## Minimum direct gap, surface energy, electron affinity and ionisation energy for a set of films with (010) faces

For 8 films with (010) faces, minimum direct gap, surface energy, electron affinity and ionisation energy were computed at the r2SCAN level using GPAW 26.7.0 and are summarized in the table.

| crystal | crystal structure | film | minimum direct gap (eV) | surface energy (J/m²) | electron affinity (eV) | ionisation energy (eV) |
|---|---|---|---|---|---|---|
| SiGeO4(010) | Pc | 21.2 Å | 3.633 | 1.694 | 4.733 | 8.3 |
| HfSnO4(010) | P2_1/c | 9.6 Å | 3.077 | 1.519 | 5.099 | 8.2 |
| MgCd2S3(010) | Imm2 | 6.1 Å | 2.630 | 0.523 | 3.700 | 6.3 |
| Zn3SeS2(010) | Imm2 | 17.3 Å | 2.454 | 0.547 | 3.571 | 6.0 |
| Ta2O5(010) | Cmmm | 13.0 Å | 2.455 | 0.819 | 4.484 | 5.9 |
| BiSeI(010) | Pnma | 6.3 Å | 1.685 | 0.370 | 4.125 | 5.8 |
| Al4GaAs5(010) | Cm | 8.0 Å | 1.778 | 0.818 | 4.098 | 5.6 |
| In3AsP2(010) | Imm2 | 18.9 Å | 0.999 | 0.717 | 4.241 | 5.2 |

The ionisation energy of SiGeO4(010), 8.3 eV, is the maximum of the set. The minimum, 5.2 eV, belongs to In3AsP2(010). In most cases the ionisation energy is higher where the minimum direct gap is larger. For Ta2O5(010) and Zn3SeS2(010) the trend does not hold: Ta2O5(010) has the larger minimum direct gap (2.455 eV, 2.454 eV for Zn3SeS2(010)), and its ionisation energy of 5.9 eV is lower than the 6.0 eV of Zn3SeS2(010). Averaged over the 3 crystals that contain oxygen, the ionisation energy is 7.5 eV. The other crystals average 5.8 eV.